**Crystals of three elements: volume per atom, formation energy and density**

We used VASP with PBEsol to calculate the volume per atom, formation energy and density of 16 crystals of three elements. The table shows what came out. Unlike the other columns, the mean atomic mass is taken from the formula and not from the calculations.

| crystal | structure | volume per atom (Å³) | formation energy (eV/atom) | density (g/cm³) | mean atomic mass (u) |
|---|---|---|---|---|---|
| Bi2TeSe2 | I-4m2 | 35.45 | -0.05 | 6.6 | 140.70 |
| Si7GeC8 | Cm | 10.53 | -0.19 | 3.6 | 22.83 |
| Cd2SnTe3 | I4/mmm | 28.23 | -0.27 | 7.1 | 121.05 |
| ZrPdTe4 | C2/m | 26.31 | -0.50 | 7.4 | 118.01 |
| TiTaB2 | P4/mmm | 11.60 | -0.55 | 9.0 | 62.61 |
| HfFeGe | P-62m | 14.67 | -0.64 | 11.6 | 102.32 |
| ScAl2P3 | P-6m2 | 16.71 | -0.71 | 3.2 | 31.97 |
| Ti3NbSi4 | Pm | 14.64 | -0.81 | 4.9 | 43.61 |
| KAg2Cl3 | Immm | 23.01 | -0.91 | 4.3 | 60.20 |
| Cu2GeO4 | I4_1/amd | 10.95 | -1.02 | 5.7 | 37.67 |
| Nb7MoN8 | Pmmm | 10.42 | -1.09 | 8.6 | 53.65 |
| Sc5AlN6 | P4/mmm | 10.79 | -1.91 | 4.3 | 27.98 |
| MgSnO3 | Cm | 11.12 | -2.09 | 5.7 | 38.20 |
| Ca6TiO8 | Fm-3m | 13.75 | -3.13 | 3.4 | 27.76 |
| HfTiO4 | P2_1/c | 11.32 | -3.37 | 7.1 | 48.39 |
| LiScF4 | R-3m | 10.99 | -3.53 | 3.2 | 21.31 |

Most of the time, the crystals whose density is higher are also the ones whose mean atomic mass is higher. One case that goes against this is TiTaB2 compared with Bi2TeSe2. With a density of 9.0 g/cm³ against 6.6 g/cm³, TiTaB2 has the higher density, but its mean atomic mass of 62.61 u is lower than the 140.70 u of Bi2TeSe2.

Although Bi2TeSe2 has the heavier atoms, they are spread over more volume, 35.45 Å³ versus 11.60 Å³ for TiTaB2. That is why Bi2TeSe2 is the less dense of the two. On average, the density is 3.6 g/cm³ for the 3 crystals that contain scandium and 6.5 g/cm³ for the rest.